## Crystals of two elements compared by density, density of states near the Fermi level and formation energy

Using WC in GPAW, we obtained the density, density of states near the Fermi level and formation energy of 15 crystals of two elements. The table shows them.

```json
[
  {"crystal": "TaPt (CsCl type)", "density (g/cm³)": 18.72, "DOS within 0.2 eV of the Fermi level (states/eV per atom)": 1.3, "formation energy (eV/atom)": -0.29},
  {"crystal": "Ta4W5 (P-3m1)", "density (g/cm³)": 18.37, "DOS within 0.2 eV of the Fermi level (states/eV per atom)": 0.6, "formation energy (eV/atom)": -0.11},
  {"crystal": "NbPt (CsCl type)", "density (g/cm³)": 14.36, "DOS within 0.2 eV of the Fermi level (states/eV per atom)": 1.5, "formation energy (eV/atom)": -0.28},
  {"crystal": "VPt (CsCl type)", "density (g/cm³)": 13.84, "DOS within 0.2 eV of the Fermi level (states/eV per atom)": 1.8, "formation energy (eV/atom)": -0.20},
  {"crystal": "ZrHg3 (Cu3Au type)", "density (g/cm³)": 13.69, "DOS within 0.2 eV of the Fermi level (states/eV per atom)": 0.8, "formation energy (eV/atom)": -0.20},
  {"crystal": "AuSn (CsCl type)", "density (g/cm³)": 12.28, "DOS within 0.2 eV of the Fermi level (states/eV per atom)": 0.4, "formation energy (eV/atom)": -0.08},
  {"crystal": "CoRu (CsCl type)", "density (g/cm³)": 10.94, "DOS within 0.2 eV of the Fermi level (states/eV per atom)": 1.7, "formation energy (eV/atom)": 0.35},
  {"crystal": "FePd (CsCl type)", "density (g/cm³)": 9.86, "DOS within 0.2 eV of the Fermi level (states/eV per atom)": 1.5, "formation energy (eV/atom)": 0.10},
  {"crystal": "Mo3Si (Pm-3n)", "density (g/cm³)": 9.07, "DOS within 0.2 eV of the Fermi level (states/eV per atom)": 0.5, "formation energy (eV/atom)": -0.35},
  {"crystal": "CoGe (CsCl type)", "density (g/cm³)": 9.03, "DOS within 0.2 eV of the Fermi level (states/eV per atom)": 0.8, "formation energy (eV/atom)": -0.09},
  {"crystal": "SnSe (CsCl type)", "density (g/cm³)": 7.01, "DOS within 0.2 eV of the Fermi level (states/eV per atom)": 0.5, "formation energy (eV/atom)": -0.23},
  {"crystal": "Sn2C (antifluorite)", "density (g/cm³)": 6.76, "DOS within 0.2 eV of the Fermi level (states/eV per atom)": 0.3, "formation energy (eV/atom)": 1.33},
  {"crystal": "AlSb (Cmcm)", "density (g/cm³)": 5.37, "DOS within 0.2 eV of the Fermi level (states/eV per atom)": 0.3, "formation energy (eV/atom)": -0.01},
  {"crystal": "Na3Hg (Fm-3m)", "density (g/cm³)": 4.04, "DOS within 0.2 eV of the Fermi level (states/eV per atom)": 0.4, "formation energy (eV/atom)": -0.14},
  {"crystal": "BP (WC type)", "density (g/cm³)": 3.37, "DOS within 0.2 eV of the Fermi level (states/eV per atom)": 0.3, "formation energy (eV/atom)": 0.81}
]
```

Crystals with a higher density tend to have a higher density of states near the Fermi level. Compare Ta4W5 with CoRu. The density of Ta4W5 is higher, at 18.37 g/cm³ against 10.94 g/cm³. But its density of states near the Fermi level is lower, at 0.6 states/eV per atom against 1.7 states/eV per atom. VPt and ZrHg3 nearly match in density: 13.84 g/cm³ against 13.69 g/cm³. In density of states near the Fermi level they do not: 1.8 states/eV per atom against 0.8 states/eV per atom. Consider VPt 1.8 states/eV per atom, NbPt 1.5 states/eV per atom, TaPt 1.3 states/eV per atom. Here one element is replaced by the next one down its group. Each step lowers the density of states near the Fermi level. The 3 crystals that contain platinum have a mean density of states near the Fermi level of 1.5 states/eV per atom. The others have a mean of 0.7 states/eV per atom.